# Progress table: density and volume per atom of crystals of two elements

In this round I calculated density and volume per atom for 15 crystals of two elements using the unnamed plane-wave code with PBE, and I list the values here. Mean atomic masses follow from the formulas alone. They are not output of the calculations.

```json
[
  {"crystal": "CdW3", "structure": "P6_3/mmc", "density (g/cm³)": 16.08, "volume per atom (Å³)": 17.14, "mean atomic mass (u)": 166},
  {"crystal": "TiW2", "structure": "P6_3/mmc", "density (g/cm³)": 13.81, "volume per atom (Å³)": 16.65, "mean atomic mass (u)": 139},
  {"crystal": "Fe5Pt", "structure": "P-6m2", "density (g/cm³)": 10.82, "volume per atom (Å³)": 12.13, "mean atomic mass (u)": 79},
  {"crystal": "Pt2Se3", "structure": "P-3m1", "density (g/cm³)": 9.62, "volume per atom (Å³)": 21.64, "mean atomic mass (u)": 125},
  {"crystal": "AsI", "structure": "P4/mmm", "density (g/cm³)": 6.44, "volume per atom (Å³)": 26.01, "mean atomic mass (u)": 101},
  {"crystal": "PbF2", "structure": "rutile", "density (g/cm³)": 6.38, "volume per atom (Å³)": 21.26, "mean atomic mass (u)": 82},
  {"crystal": "PbF2", "structure": "anatase", "density (g/cm³)": 5.60, "volume per atom (Å³)": 24.25, "mean atomic mass (u)": 82},
  {"crystal": "BeSb", "structure": "WC type", "density (g/cm³)": 5.49, "volume per atom (Å³)": 19.79, "mean atomic mass (u)": 65},
  {"crystal": "AlNi", "structure": "P6/mmm", "density (g/cm³)": 4.72, "volume per atom (Å³)": 15.07, "mean atomic mass (u)": 43},
  {"crystal": "Sn2S3", "structure": "P-3m1", "density (g/cm³)": 4.40, "volume per atom (Å³)": 25.18, "mean atomic mass (u)": 67},
  {"crystal": "SrB2", "structure": "P6/mmm", "density (g/cm³)": 4.34, "volume per atom (Å³)": 13.93, "mean atomic mass (u)": 36},
  {"crystal": "MgBr3", "structure": "P4/mmm", "density (g/cm³)": 4.20, "volume per atom (Å³)": 26.09, "mean atomic mass (u)": 66},
  {"crystal": "Rb3Sn", "structure": "Cu3Au type", "density (g/cm³)": 2.93, "volume per atom (Å³)": 53.16, "mean atomic mass (u)": 94},
  {"crystal": "KBr", "structure": "Immm", "density (g/cm³)": 2.61, "volume per atom (Å³)": 37.90, "mean atomic mass (u)": 60},
  {"crystal": "B7Se", "structure": "Pm-3m", "density (g/cm³)": 2.53, "volume per atom (Å³)": 12.70, "mean atomic mass (u)": 19}
]
```

The density ranges from 2.53 g/cm³ for B7Se to 16.08 g/cm³ for CdW3. Broadly, a crystal with a higher density also has a higher mean atomic mass in these results. The trend fails for BeSb and Rb3Sn. BeSb leads in density, 5.49 g/cm³ to 2.93 g/cm³, and yet its mean atomic mass of 65 u is lower than the 94 u of Rb3Sn. Despite the heavier atoms of Rb3Sn, its density is below that of BeSb. I attribute this to the larger room each atom takes up in Rb3Sn, with a volume per atom of 53.16 Å³ compared with 19.79 Å³, since density is mean atomic mass over volume per atom.